I calculated the distance to the site's neighbours and change in volume per atom of 11 point defects in crystals that contain iron with PBEsol, using VASP 6.6.1, and collected the results in the table below.

| crystal | crystal structure | defect | mean distance to neighbours (Å) | change in volume (%) |
|---|---|---|---|---|
| Fe2N | P-31m | 16.7% Al | 2.0464 | 1.868 |
| Li3Fe3TeO8 | R-3m | 12.5% P | 2.3241 | 7.359 |
| LaFe4P12 | Im-3 | 25% Ru | 2.3295 | 2.827 |
| Fe | bcc | 6.25% Ta | 2.4934 | 3.806 |
| FeSe2 | Pnnm | I-doped, cell of 24 atoms | 2.5205 | 2.828 |
| Fe3CoNi4Pd4 | Pmm2 | 16.7% Mn | 2.5723 | 0.411 |
| TiFe2Sn | Heusler | 25% Nb | 2.5961 | 1.404 |
| FeNiPt | P3m1 | 11.1% Cu | 2.6142 | -1.377 |
| LiFeP | P4/nmm | 12.5% Cu | 2.6752 | -2.325 |
| Al2Fe | I4/mmm | Ga-doped, cell of 27 atoms | 2.7135 | 0.039 |
| HfCrFe2 | P4/mmm | 12.5% Zr | 2.7843 | 0.173 |

I see a tendency for crystals with a larger change in volume per atom to have a smaller distance to the site's neighbours, with some exceptions. Compare Fe with 6.25% Ta with Fe2N with 16.7% Al. With 3.806 % against 1.868 %, Fe with 6.25% Ta has a larger change in volume per atom, yet its distance to the site's neighbours of 2.4934 Å is larger than the 2.0464 Å of Fe2N with 16.7% Al.

I see the same kind of exception for HfCrFe2 with 12.5% Zr and FeNiPt with 11.1% Cu. With 0.173 %, HfCrFe2 with 12.5% Zr has a larger change in volume per atom than FeNiPt with 11.1% Cu with -1.377 %, but its distance to the site's neighbours of 2.7843 Å is larger than the 2.6142 Å of FeNiPt with 11.1% Cu. The distance to the site's neighbours is largest for HfCrFe2 with 12.5% Zr, at 2.7843 Å, and smallest for Fe2N with 16.7% Al, at 2.0464 Å.